The following 9 crystals of space group P4/m are listed with their elastic constant C44, Poisson's ratio, elastic constant C12 and lattice parameter c, as calculated in UPET with PET-OMat-S.

| crystal | C44 (GPa) | Poisson's ratio | C12 (GPa) | c (Å) |
|---|---|---|---|---|
| Fe5Co4Pd | 105 | 0.3653 | 106 | 2.849 |
| Al5NiRh4 | 108 | 0.3918 | 130 | 2.973 |
| Al5CoRh4 | 111 | 0.2850 | 113 | 2.980 |
| Al5Rh4Ir | 110 | 0.2931 | 124 | 3.002 |
| Al5Rh4Ru | 111 | 0.2543 | 120 | 3.005 |
| Al5PtRh4 | 102 | 0.3169 | 105 | 3.169 |
| HfTi5Ga4 | 93 | 0.2642 | 54 | 3.318 |
| HfTi5Ge4 | 98 | 0.2239 | 60 | 3.473 |
| HfTi5Sn4 | 69 | 0.2745 | 81 | 3.633 |

In most cases, the larger the lattice parameter c, the lower the Poisson's ratio. One exception: Al5PtRh4, with lattice parameter c 3.169 Å, has a Poisson's ratio of 0.3169, while Al5CoRh4, with lattice parameter c 2.980 Å, has 0.2850. So Al5PtRh4 has the larger lattice parameter c but its Poisson's ratio is higher.

The Poisson's ratio of Al5NiRh4, 0.3918, is the highest in the table. That of HfTi5Ge4, 0.2239, is the lowest. Mean Poisson's ratio: 0.2542 for the 3 crystals that contain hafnium, 0.3177 for the rest. For Al5NiRh4 and Al5Rh4Ir, lattice parameter c is almost the same (2.973 Å, 3.002 Å), while Poisson's ratio is clearly not (0.3918, 0.2931).